### How crystals of four elements compare in longitudinal speed of sound, Debye temperature, shear modulus and Poisson's ratio

Here we compare 8 crystals of four elements by their longitudinal speed of sound, Debye temperature, shear modulus and Poisson's ratio. Every value comes from a PET-OMat-S calculation in UPET.

| crystal | structure | longitudinal speed of sound (km/s) | elastic Debye temperature (K) | shear modulus (GPa) | Poisson's ratio |
|---|---|---|---|---|---|
| Na3LiBr3Cl | R3m | 2.998 | 134.8 | 3.69 | 0.39 |
| Ag4TeSeS4 | Cm | 3.657 | 203.4 | 17.12 | 0.37 |
| AlGa6SbAs6 | Cm | 4.643 | 309.7 | 36.48 | 0.24 |
| Mg3Zn3Se4S2 | P-4m2 | 4.696 | 279.5 | 21.88 | 0.32 |
| CoNi2Cu4Ir | Pc | 4.930 | 368.4 | 69.15 | 0.32 |
| CoNi3SiGe | P3m1 | 5.737 | 390.2 | 55.96 | 0.37 |
| HfCo6Si3Ge3 | P-6m2 | 6.246 | 510.6 | 109.32 | 0.25 |
| ZrHfV2N4 | Cmmm | 7.095 | 605.3 | 134.93 | 0.26 |

Crystals with a higher shear modulus mostly have a higher Debye temperature as well. The trend does not hold for CoNi2Cu4Ir and CoNi3SiGe. The shear modulus of CoNi2Cu4Ir (69.15 GPa) exceeds that of CoNi3SiGe (55.96 GPa), while the Debye temperature of CoNi2Cu4Ir (368.4 K) is lower than the 390.2 K of CoNi3SiGe. Between Na3LiBr3Cl, at 3.69 GPa, and ZrHfV2N4, at 134.93 GPa, lie the shear moduli of all the other crystals.